## Calculated density of states near the Fermi level, work function and mean nearest-neighbour distance of films with (110) faces

For 14 films with (110) faces, the density of states near the Fermi level, work function and mean nearest-neighbour distance were calculated with PBE using Quantum ESPRESSO, and the results are collected in the following table.

```
crystal         crystal structure                     film  DOS within 0.2 eV of the Fermi level (states/eV per atom)  work function (eV)  mean nearest-neighbour distance (Å)
Co2Pd(110)                 I4/mmm                    3.7 Å                                                      1.278               4.726                               2.3640
SrSi2(110)               I4_1/amd                    7.9 Å                                                      0.488               3.337                               2.6113
TaNb3(110)                  Fm-3m                    9.4 Å                                                      1.370               4.581                               2.7711
Mn3Zn2Al(110)              P4/mmm                    3.9 Å                                                      0.878               4.262                               2.6176
MoB4(110)                    Immm                   10.2 Å                                                      0.246               5.041                               1.8325
K(110)                          –   11 Å, K at the surface                                                      0.888               2.422                               4.5392
CuAu(110)                  P4/mmm                   10.1 Å                                                      0.302               4.816                               2.7082
ScGaBC2(110)                    –   9 Å, Ga at the surface                                                      0.335               4.867                               1.7541
Nb6C5(110)                   C2/m                    4.5 Å                                                      0.723               3.382                               2.0751
TiC(110)                rock salt                   15.3 Å                                                      0.327               3.928                               2.1242
Ru(110)                       fcc                    5.4 Å                                                      1.450               4.603                               2.5804
TiMo4(110)                   I4/m                   15.0 Å                                                      0.788               3.904                               2.6482
Ag3Hg2Pb5(110)                  –  13 Å, Hg at the surface                                                      0.499               4.097                               3.1508
AuPd(110)                  P4/nmm                    6.1 Å                                                      1.103               5.190                               2.8050
```

The largest work function in the table belongs to AuPd(110) (5.190 eV), while K(110) has the smallest (2.422 eV). Sorting the crystals by mean nearest-neighbour distance reveals no consistent pattern in their work function. Little separates SrSi2(110) and Ru(110) in mean nearest-neighbour distance (2.6113 Å and 2.5804 Å), but their work function clearly differs, at 3.337 eV and 4.603 eV respectively.